A table of energy above the bulk and mean nearest-neighbour distance for single layers

For each of 12 single layers, we calculated the energy above the bulk and mean nearest-neighbour distance with PET-OMat-S+D3(BJ), using UPET, and the results are collected in the table below.

```json
[
  {"crystal": "Li3AlGa2S6", "energy above the bulk (J/m²)": 0.338, "mean nearest-neighbour distance (Å)": 2.3287},
  {"crystal": "TaIrS4", "energy above the bulk (J/m²)": 0.465, "mean nearest-neighbour distance (Å)": 2.3953},
  {"crystal": "BiTeI", "energy above the bulk (J/m²)": 0.275, "mean nearest-neighbour distance (Å)": 3.1142},
  {"crystal": "GaInS2", "energy above the bulk (J/m²)": 0.299, "mean nearest-neighbour distance (Å)": 2.4473},
  {"crystal": "AsPS3", "energy above the bulk (J/m²)": 0.310, "mean nearest-neighbour distance (Å)": 2.1663},
  {"crystal": "WMoSeS3", "energy above the bulk (J/m²)": 0.516, "mean nearest-neighbour distance (Å)": 2.4228},
  {"crystal": "SnPbI4", "energy above the bulk (J/m²)": 0.185, "mean nearest-neighbour distance (Å)": 3.2046},
  {"crystal": "NiBrCl", "energy above the bulk (J/m²)": 0.279, "mean nearest-neighbour distance (Å)": 2.4419},
  {"crystal": "Mg2ZnCl6", "energy above the bulk (J/m²)": 0.202, "mean nearest-neighbour distance (Å)": 2.4904},
  {"crystal": "GaTeCl", "energy above the bulk (J/m²)": 0.254, "mean nearest-neighbour distance (Å)": 2.3468},
  {"crystal": "ZrHfO4", "energy above the bulk (J/m²)": 0.418, "mean nearest-neighbour distance (Å)": 2.1048},
  {"crystal": "Cu2SO4", "energy above the bulk (J/m²)": 0.613, "mean nearest-neighbour distance (Å)": 1.5977}
]
```

A larger mean nearest-neighbour distance and a lower energy above the bulk tend to go together in these crystals, even if not every crystal fits the pattern. WMoSeS3 and AsPS3 are an example that does not fit. Although the mean nearest-neighbour distance of WMoSeS3 is larger (2.4228 Å, versus 2.1663 Å for AsPS3), its energy above the bulk is higher (0.516 J/m², versus 0.310 J/m²).